Below are the density, bulk modulus, shear modulus and Debye temperature of 13 crystals that contain hafnium. All values come from MACE-MPA-0 calculations run in MACE. Not all crystals listed here are known to be makeable, and calculations of this kind cannot show it. Some exist only on paper.

| crystal | structure | density (g/cm³) | bulk modulus (GPa) | shear modulus (GPa) | elastic Debye temperature (K) |
|---|---|---|---|---|---|
| HfVCN | P4/mmm | 9.8 | 244 | 162.4 | 606.3 |
| Zr2HfN3 | C2/m | 9.3 | 259 | 130.8 | 544.1 |
| Hf5NbN6 | C2/m | 12.8 | 278 | 118.3 | 447.9 |
| ZrHf2Cr2N5 | R3m | 9.8 | 227 | 114.1 | 516.8 |
| Zr2HfMoC2N2 | Cm | 8.6 | 202 | 97.2 | 483.7 |
| HfTiPb2O6 | P4/mmm | 9.1 | 173 | 86.3 | 429.9 |
| ZrHfB2 | P4/mmm | 8.3 | 157 | 81.0 | 424.2 |
| ZrHf4Ti3O4 | Cm | 9.8 | 175 | 68.0 | 362.4 |
| HfCo3Si4 | Pm | 7.8 | 173 | 61.0 | 403.5 |
| HfTiWC | P-6m2 | 11.7 | 181 | 57.9 | 302.4 |
| Ba2Hf2S3O3 | Fmmm | 6.5 | 91 | 54.8 | 354.5 |
| HfTiN2O | I4mm | 5.6 | 130 | 38.5 | 348.3 |
| Hf2SeS3 | Imm2 | 6.1 | 37 | 24.2 | 227.5 |

The highest bulk modulus in the table belongs to Hf5NbN6, at 278 GPa, and the lowest to Hf2SeS3, at 37 GPa. Crystals with a higher bulk modulus mostly have a higher shear modulus as well. HfTiWC departs from this pattern relative to ZrHfB2. Its bulk modulus is higher, 181 GPa against 157 GPa, while its shear modulus is lower, 57.9 GPa against 81.0 GPa. Of the crystals, 6 contain nitrogen. Their mean bulk modulus is 223 GPa, compared with 141 GPa for the remainder.